### Density of states near the Fermi level, lattice parameter a and elastic constant C12 for a set of crystals with the rock-salt structure

For 17 crystals with the rock-salt structure, the table gives density of states near the Fermi level, lattice parameter a and elastic constant C12 as calculated with PBE in SIESTA.

<table>
<tr><th>crystal</th><th>DOS within 0.2 eV of the Fermi level (states/eV per atom)</th><th>a (Å)</th><th>C12 (GPa)</th></tr>
<tr><td>VC</td><td>0.57</td><td>4.1660</td><td>134</td></tr>
<tr><td>TaC</td><td>0.32</td><td>4.4821</td><td>131</td></tr>
<tr><td>TiC</td><td>0.15</td><td>4.3391</td><td>117</td></tr>
<tr><td>ZrC</td><td>0.15</td><td>4.7135</td><td>104</td></tr>
<tr><td>CdO</td><td>0.04</td><td>4.7460</td><td>101</td></tr>
<tr><td>ScP</td><td>0.13</td><td>5.3146</td><td>37</td></tr>
<tr><td>ZrP</td><td>0.47</td><td>5.2878</td><td>37</td></tr>
<tr><td>ZrAs</td><td>0.52</td><td>5.4749</td><td>30</td></tr>
<tr><td>YP</td><td>0.11</td><td>5.6692</td><td>30</td></tr>
<tr><td>YAs</td><td>0.11</td><td>5.8268</td><td>26</td></tr>
<tr><td>LaS</td><td>0.58</td><td>5.9071</td><td>25</td></tr>
<tr><td>ScSb</td><td>0.18</td><td>5.8959</td><td>24</td></tr>
<tr><td>ScBi</td><td>0.19</td><td>6.0458</td><td>22</td></tr>
<tr><td>YSb</td><td>0.14</td><td>6.2009</td><td>18</td></tr>
<tr><td>LuBi</td><td>0.15</td><td>6.2297</td><td>18</td></tr>
<tr><td>YBi</td><td>0.15</td><td>6.3266</td><td>18</td></tr>
<tr><td>LaTe</td><td>0.69</td><td>6.5009</td><td>15</td></tr>
</table>

The elastic constant C12 mostly falls as the lattice parameter a rises: a larger lattice parameter a tends to mean a lower elastic constant C12. Against this tendency, TaC has a larger lattice parameter a than TiC (4.4821 Å against 4.3391 Å) and yet a higher elastic constant C12 (131 GPa against 117 GPa). Averaged over the 4 crystals that contain carbon, the elastic constant C12 is 122 GPa, against 31 GPa for the others.